### Computed values of Fermi velocity and volume per atom for crystals that contain phosphorus

The table lists the Fermi velocity and volume per atom of 10 crystals that contain phosphorus, as calculated with r2SCAN in GPAW. The mean atomic mass is not a result of the calculations, but follows directly from the formula.

| crystal | structure | mean atomic mass (u) | mean Fermi velocity (×10⁵ m/s) | volume per atom (Å³) |
|---|---|---|---|---|
| InBSbP | P3m1 | 70 | 7.7 | 20.6 |
| OsPbAsP | P3m1 | 126 | 4.6 | 24.7 |
| MgCoPI | Pmm2 | 60 | 4.2 | 26.0 |
| SnP | rock salt | 75 | 13.8 | 21.4 |
| MoP | NiAs type | 63 | 6.0 | 14.5 |
| RhPbAsP | P3m1 | 104 | 6.7 | 24.2 |
| WP | zinc blende | 107 | 3.8 | 19.6 |
| TaP | rock salt | 106 | 7.6 | 16.1 |
| MoP2 | P6/mmm | 53 | 5.9 | 13.9 |
| Ru2P | antifluorite | 78 | 4.9 | 14.0 |

In this set of crystals, the Fermi velocity does not follow the mean atomic mass in any recognizable way. The Fermi velocity is highest for SnP, at 13.8 ×10⁵ m/s, and lowest for WP, at 3.8 ×10⁵ m/s.